## Crystals of space group R-3m that contain phosphorus: minimum optical phonon frequency, mean nearest-neighbour distance and maximum zone-centre phonon frequency without LO shift

The table lists the minimum optical phonon frequency, mean nearest-neighbour distance and maximum zone-centre phonon frequency without LO shift of 12 crystals of space group R-3m that contain phosphorus, calculated with PBE in the unnamed plane-wave code.

| crystal | min. optical phonon at Γ (cm⁻¹) | mean nearest-neighbour distance (Å) | max. phonon at Γ, no LO shift (cm⁻¹) |
|---|---|---|---|
| In2SbP | 69.4 | 2.856 | 165.4 |
| Cs4PBr | 29.6 | 3.558 | 169.0 |
| MgGa2P2 | 85.4 | 2.496 | 308.7 |
| Al2AsP | 130.2 | 2.568 | 316.1 |
| La2PN | -112.7 | 2.785 | 346.3 |
| SnP3 | 71.1 | 2.354 | 390.6 |
| Li4CdP2 | 56.2 | 2.494 | 403.6 |
| GaP | 72.2 | 2.312 | 445.4 |
| AlP | 89.4 | 2.321 | 452.2 |
| Sc5PN4 | 110.4 | 2.273 | 588.8 |
| BP | 202.3 | 1.870 | 830.5 |
| B6P | 328.0 | 1.769 | 1040.3 |

The calculated mean nearest-neighbour distance was largest for Cs4PBr (3.558 Å) and smallest for B6P (1.769 Å). Crystals with a higher maximum zone-centre phonon frequency without LO shift mostly had a smaller mean nearest-neighbour distance. La2PN was an exception when compared with MgGa2P2. Its maximum zone-centre phonon frequency without LO shift was higher, 346.3 cm⁻¹ against 308.7 cm⁻¹, and yet its mean nearest-neighbour distance was larger, 2.785 Å against 2.496 Å. A negative value in the phonon table stood for an imaginary frequency. This was read as a sign that the structure was not stable in the given form.